# Calculated maximum atomic spin moment and mean nearest-neighbour distance for a set of films with (111) faces

I calculated the maximum atomic spin moment and mean nearest-neighbour distance of 11 films with (111) faces with PBE in VASP. The results are in the table.

```json
[
  {"crystal": "Ni2Cu3Pt(111)", "crystal structure": "–", "film": "13 Å, Pt at the surface", "max. spin moment of an atom (μB)": 0.690, "mean nearest-neighbour distance (Å)": 2.3657},
  {"crystal": "Co(111)", "crystal structure": "fcc", "film": "10.1 Å", "max. spin moment of an atom (μB)": 1.734, "mean nearest-neighbour distance (Å)": 2.4470},
  {"crystal": "Fe(111)", "crystal structure": "bcc", "film": "8.2 Å", "max. spin moment of an atom (μB)": 2.807, "mean nearest-neighbour distance (Å)": 2.3851},
  {"crystal": "Co2Ir4P3(111)", "crystal structure": "–", "film": "10 Å, Co at the surface", "max. spin moment of an atom (μB)": 1.144, "mean nearest-neighbour distance (Å)": 2.3702},
  {"crystal": "Co3Ni3Pd2(111)", "crystal structure": "–", "film": "8 Å, Co at the surface", "max. spin moment of an atom (μB)": 1.902, "mean nearest-neighbour distance (Å)": 2.4857},
  {"crystal": "Fe4Ni(111)", "crystal structure": "–", "film": "8 Å, Ni at the surface", "max. spin moment of an atom (μB)": 2.755, "mean nearest-neighbour distance (Å)": 2.3918},
  {"crystal": "Fe3Pt(111)", "crystal structure": "Cu3Au type", "film": "8.6 Å", "max. spin moment of an atom (μB)": 2.853, "mean nearest-neighbour distance (Å)": 2.6119},
  {"crystal": "Fe2Ni3(111)", "crystal structure": "–", "film": "10 Å, Fe at the surface", "max. spin moment of an atom (μB)": 2.590, "mean nearest-neighbour distance (Å)": 2.4875},
  {"crystal": "Fe3Pt2Os3(111)", "crystal structure": "–", "film": "9 Å, Os at the surface", "max. spin moment of an atom (μB)": 2.490, "mean nearest-neighbour distance (Å)": 2.5683},
  {"crystal": "TaNi2Cu3(111)", "crystal structure": "–", "film": "13 Å, Ta at the surface", "max. spin moment of an atom (μB)": 0.392, "mean nearest-neighbour distance (Å)": 2.3761},
  {"crystal": "Fe2Ni3Pt3(111)", "crystal structure": "–", "film": "8 Å, Pt at the surface", "max. spin moment of an atom (μB)": 2.961, "mean nearest-neighbour distance (Å)": 2.4909}
]
```

Fe2Ni3Pt3(111) has the largest maximum atomic spin moment in the table (2.961 μB). The smallest maximum atomic spin moment belongs to TaNi2Cu3(111) (0.392 μB). There is a tendency for the maximum atomic spin moment to be larger in crystals whose mean nearest-neighbour distance is larger. An exception is Co3Ni3Pd2(111): its mean nearest-neighbour distance is larger than that of Fe(111) (2.4857 Å against 2.3851 Å), yet its maximum atomic spin moment is smaller (1.902 μB against 2.807 μB). Of the crystals, 6 contain iron. Their mean maximum atomic spin moment is 2.743 μB, that of the others 1.172 μB. For Fe(111) and TaNi2Cu3(111), the mean nearest-neighbour distance hardly differs (2.3851 Å, 2.3761 Å), while the maximum atomic spin moment does (2.807 μB, 0.392 μB).